## Properties of point defects in crystals that contain rhodium: gap between filled and empty levels and maximum atomic spin moment

Calculations with PBEsol in VASP 6.6.1 supplied the gap between filled and empty levels and maximum atomic spin moment shown below for 6 point defects in crystals that contain rhodium.

| crystal | crystal structure | defect | gap between filled and empty levels (eV) | max. spin moment of an atom (μB) |
|---|---|---|---|---|
| NaRhO2 | R-3m | Rh-on-Na antisite, −3% biaxial strain in the (0001) plane, cell of 28 atoms | 0.72 | 1.4 |
| MnRh2O4 | spinel | O vacancy, cell of 27 atoms | 0.36 | 4.3 |
| LiMnRhO4 | Imma | Mn vacancy, cell of 27 atoms | 0.04 | 2.8 |
| RhF3 | R-3c | Rh vacancy, cell of 31 atoms | 0.02 | 0.6 |
| Rh2O3 | R-3c | Ni-doped, cell of 40 atoms | 0.00 | 1.0 |
| CuRhO2 | R-3m | Ni-doped, cell of 28 atoms | 0.00 | 0.5 |

A larger gap between filled and empty levels generally goes with a larger maximum atomic spin moment in this table, with some exceptions. Compared with the O vacancy in MnRh2O4, the Rh-on-Na antisite in NaRhO2 has the larger gap between filled and empty levels (0.72 eV against 0.36 eV) and yet the smaller maximum atomic spin moment (1.4 μB against 4.3 μB).